## Density and lattice parameter a of crystals with the fluorite structure

For 7 crystals with the fluorite structure, the density and lattice parameter a were calculated with optB88-vdW using VASP 6.6.1. The results are collected in the following table.

```
crystal  density (g/cm³)   a (Å)
CoSi2              4.934  5.3711
NiSi2              4.674  5.4651
CoGe2              7.415  5.6764
RuSi2              5.630  5.7033
IrSn2             10.663  6.4443
ZrSe2              5.752  6.6018
AuSb2              8.933  6.8931
```

- Of all crystals listed, IrSn2 shows the highest density (10.663 g/cm³). At the other end of the range stands NiSi2, with 4.674 g/cm³.
- The data suggest that density and lattice parameter a are linked, in the sense that a larger lattice parameter a is mostly found together with a higher density.
- Against this tendency, CoSi2 has a higher density than NiSi2 (4.934 g/cm³ and 4.674 g/cm³) but a smaller lattice parameter a (5.3711 Å and 5.4651 Å).
- Taken as a group, the 3 crystals that contain silicon have a mean density of 5.079 g/cm³, against 8.191 g/cm³ for the rest of the table.